## Survey of crystals of three elements with respect to band gap and static permittivity

The table below lists the band gap and static permittivity of 10 crystals of three elements, calculated with r2SCAN+D3(BJ)-ATM in the unnamed code. Unlike the other columns, the mean atomic mass is derived from the formula alone and was not calculated.

| crystal | structure | mean atomic mass (u) | band gap (eV) | static relative permittivity |
|---|---|---|---|---|
| Zn3BeTe4 | P-43m | 89.44 | 2.3 | 9.8 |
| ZnBeTe2 | P-4m2 | 82.40 | 2.0 | 9.3 |
| ZnBe3Te4 | P-43m | 75.35 | 2.2 | 8.8 |
| AlAgSe2 | P6_3/mmc | 73.20 | 1.3 | 9.9 |
| Rb2PtCl6 | Fm-3m | 64.30 | 2.1 | 5.4 |
| BaZrO3 | cubic perovskite | 55.31 | 3.7 | 51.6 |
| AlAgS2 | P6_3/mmc | 49.74 | 2.1 | 9.4 |
| BaTiO3 | R3m | 46.64 | 2.8 | 43.5 |
| TiSnO4 | I4_1md | 38.43 | 2.2 | 82.7 |
| Si2SnO6 | C2 | 30.10 | 4.1 | 5.6 |

For the crystals listed, the static permittivity gives no reliable indication of the mean atomic mass. Averaged over the 4 crystals that contain oxygen, the static permittivity is 45.9. For the others, the average is 8.8. With a static permittivity of 9.3, ZnBeTe2 is close to AlAgS2 (9.4). Their mean atomic masses, however, are clearly different: 82.40 u for ZnBeTe2 and 49.74 u for AlAgS2.